# Crystals of the Cu3Au type, calculated Fermi velocity, density of states near the Fermi level and lattice parameter a

This memo covers 10 crystals of the Cu3Au type. Their Fermi velocity, density of states near the Fermi level and lattice parameter a were calculated with SIESTA using LDA, and the results are tabulated below.

| crystal | mean Fermi velocity (×10⁵ m/s) | DOS within 0.2 eV of the Fermi level (states/eV per atom) | a (Å) |
|---|---|---|---|
| AgW3 | 6.558 | 0.531 | 3.94 |
| InAg3 | 12.769 | 0.281 | 4.11 |
| Mg3In | 10.644 | 0.386 | 4.41 |
| W3Mo | 4.314 | 1.151 | 3.96 |
| ZrRh3 | 4.433 | 0.877 | 3.89 |
| NbW3 | 3.450 | 1.393 | 4.01 |
| TaIr3 | 6.342 | 0.356 | 3.86 |
| InPt3 | 4.018 | 0.730 | 3.97 |
| Ti3In | 2.273 | 1.007 | 4.07 |
| CuMo3 | 6.322 | 0.568 | 3.83 |

The Fermi velocity and the lattice parameter a do not appear to be related in any consistent way here. At the top of the range for lattice parameter a is Mg3In, with 4.41 Å. At the bottom is CuMo3, with 3.83 Å.